## Calculated electron affinity, minimum direct gap and ionisation energy of films that contain mercury

Here we look at 18 films that contain mercury. Their electron affinity, minimum direct gap and ionisation energy were calculated in VASP with PBE, and the table below shows the results.

| crystal | crystal structure | film | electron affinity (eV) | minimum direct gap (eV) | ionisation energy (eV) |
|---|---|---|---|---|---|
| Na6Ca2HgO6(110) | – | 7 Å, Ca at the surface | 1.795 | 0.72 | 2.47 |
| TiHgN2(11-20) | P3m1 | 5.1 Å | 3.312 | 1.46 | 4.62 |
| Hg5Te3Se2(11-20) | R3m | 6.9 Å | 4.447 | 0.67 | 5.12 |
| ZnCdHgTe3(010) | Imm2 | 9.2 Å | 4.067 | 1.06 | 5.13 |
| Cd2HgTe3(100) | I-4m2 | 7.1 Å | 4.046 | 1.12 | 5.17 |
| CdHg2Te2S(11-20) | P3m1 | 6.8 Å | 4.215 | 1.03 | 5.24 |
| HgSnCO(11-20) | R3m | 10.9 Å | 4.931 | 0.39 | 5.32 |
| Zn2BeHg2Te5(11-20) | R3m | 4.4 Å | 3.573 | 1.79 | 5.35 |
| Zn2Cd2Hg2Te3Se3(010) | – | 9 Å, Se at the surface | 4.550 | 0.81 | 5.36 |
| CdHgTeS(11-20) | R3m | 6.7 Å | 4.442 | 0.99 | 5.43 |
| CdHgAsI(11-20) | R3m | 6.9 Å | 4.027 | 1.49 | 5.52 |
| HgCdSe2(11-20) | P3m1 | 4.4 Å | 3.994 | 1.71 | 5.71 |
| ZnCdHgS3(010) | Cm | 8.1 Å | 4.469 | 1.44 | 5.91 |
| CdHgS2(11-20) | P3m1 | 4.2 Å | 4.045 | 1.87 | 5.92 |
| Mg3HgSeS3(11-20) | P3m1 | 4.1 Å | 3.504 | 2.60 | 6.11 |
| MgHgS2(11-20) | R3m | 4.1 Å | 3.648 | 2.61 | 6.13 |
| AlInHgO4(11-20) | R3m | 5.0 Å | 5.036 | 1.70 | 6.73 |
| HgWTeO6(100) | P-42_1m | 10.6 Å | 5.128 | 2.43 | 7.52 |

If you plot the minimum direct gap against the ionisation energy, most points follow a rising trend, so a higher ionisation energy usually means a larger minimum direct gap. Contrary to this tendency, Zn2Cd2Hg2Te3Se3(010) has a higher ionisation energy than TiHgN2(11-20) (5.36 eV against 4.62 eV), while its minimum direct gap is smaller (0.81 eV against 1.46 eV). As for the minimum direct gap, the two ends of the range are marked by MgHgS2(11-20) with 2.61 eV and by HgSnCO(11-20) with 0.39 eV. In ionisation energy, HgSnCO(11-20) and Zn2BeHg2Te5(11-20) hardly differ (5.32 eV against 5.35 eV). In minimum direct gap, however, they do: 0.39 eV for HgSnCO(11-20), 1.79 eV for Zn2BeHg2Te5(11-20).